Work function, surface energy and mean nearest-neighbour distance in a set of films that contain nickel

The 13 films that contain nickel in the table below are compared by their work function, surface energy and mean nearest-neighbour distance, which were computed with the unnamed code at the r2SCAN+rVV10 level.

```
crystal          crystal structure    film  work function (eV)  surface energy (J/m²)  mean nearest-neighbour distance (Å)
LiNiSO(11-20)                 P3m1   4.5 Å                 5.2                    1.0                               1.9674
Co2NiSi6(11-20)              P-3m1   3.8 Å                 4.8                    1.9                               2.2671
AlNi(10-10)                   R-3m   7.1 Å                 4.4                    1.8                               2.3547
TiNiGe(110)           half-Heusler   5.9 Å                 4.3                    2.6                               2.3672
Ga4Ni3(001)                   C2/m   4.6 Å                 4.5                    1.5                               2.3725
Al3Ni2(11-20)                P-3m1   4.0 Å                 4.7                    2.0                               2.3988
NiRuGe2(100)                  P2_1   9.5 Å                 4.5                    1.8                               2.4050
Ni2Cu7(10-10)                P-31m   7.5 Å                 4.4                    2.4                               2.4166
HfNiGe(110)           half-Heusler   6.1 Å                 4.3                    2.6                               2.4404
Al3NiPt(11-20)                P3m1   4.1 Å                 4.8                    1.9                               2.4619
Nb2Ni(101)                  I4/mcm  11.4 Å                 4.2                    2.9                               2.5232
NiIrSn4(101)                P4/mmm   3.6 Å                 4.2                    1.0                               2.6614
La2Ni2Sn(100)               P4/mbm  11.2 Å                 2.5                    1.3                               2.6658
```

- The two ends of the range of mean nearest-neighbour distance are La2Ni2Sn(100), with the largest mean nearest-neighbour distance of 2.6658 Å, and LiNiSO(11-20), with the smallest mean nearest-neighbour distance of 1.9674 Å.
- In most cases, the crystals with a larger mean nearest-neighbour distance are the ones whose work function is smaller, so the two properties tend to change in opposite directions.
- Al3NiPt(11-20) does not follow this trend, however: its mean nearest-neighbour distance is larger than that of TiNiGe(110) (2.4619 Å against 2.3672 Å), yet its work function, 4.8 eV, is larger than the 4.3 eV of TiNiGe(110).
- With a mean nearest-neighbour distance of 2.6614 Å, NiIrSn4(101) is very close to La2Ni2Sn(100) at 2.6658 Å, yet the work function of NiIrSn4(101) is 4.2 eV compared with 2.5 eV for La2Ni2Sn(100).